### Calculated mean nearest-neighbour distance, surface energy and density of states near the Fermi level for films that contain tungsten

Mean nearest-neighbour distance, surface energy and density of states near the Fermi level of 14 films that contain tungsten, from PBEsol calculations in Quantum ESPRESSO 7.5.

| crystal | crystal structure | film | mean nearest-neighbour distance (Å) | surface energy (J/m²) | DOS within 0.2 eV of the Fermi level (states/eV per atom) |
|---|---|---|---|---|---|
| WMoO4(100) | Cmmm | 3.5 Å | 1.9453 | 1.83 | 0.802 |
| IrWO4(010) | Cmmm | 13.4 Å | 1.9563 | 1.04 | 0.354 |
| W6C5(110) | C2/m | 13.1 Å | 2.0651 | 2.40 | 0.390 |
| WMoN2(11-20) | P-6m2 | 5.7 Å | 2.0768 | 2.17 | 0.401 |
| WMo3N4(11-20) | P-6m2 | 7.1 Å | 2.0842 | 2.76 | 0.586 |
| Ta2Co9W(0001) | R-3m | 12.3 Å | 2.4508 | 3.18 | 1.306 |
| W2MoSi6(001) | Fmmm | 20.4 Å | 2.5549 | 2.56 | 0.305 |
| TaWMo(100) | Fmm2 | 6.4 Å | 2.5871 | 3.87 | 1.341 |
| W5Mo2(110) | C2/m | 8.6 Å | 2.6078 | 3.73 | 0.843 |
| NbW(100) | Cmmm | 6.4 Å | 2.6435 | 3.77 | 1.817 |
| WMo(010) | Cmme | 8.9 Å | 2.6567 | 3.33 | 0.807 |
| NiW3(111) | Cu3Au type | 6.7 Å | 2.6746 | 3.12 | 1.206 |
| TiW2(001) | Fmmm | 6.7 Å | 2.6780 | 3.32 | 1.010 |
| Ta2W(010) | Fmmm | 4.6 Å | 2.6795 | 2.92 | 1.270 |

Crystals with a higher density of states near the Fermi level mostly have a higher surface energy. Ta2W(010) and WMo(010) go against this. Ta2W(010) has the higher density of states near the Fermi level (1.270 states/eV per atom against 0.807 states/eV per atom) but a lower surface energy (2.92 J/m² against 3.33 J/m²). Crystals that contain tantalum (3 of them) average 1.306 states/eV per atom in density of states near the Fermi level, against 0.775 states/eV per atom for the others.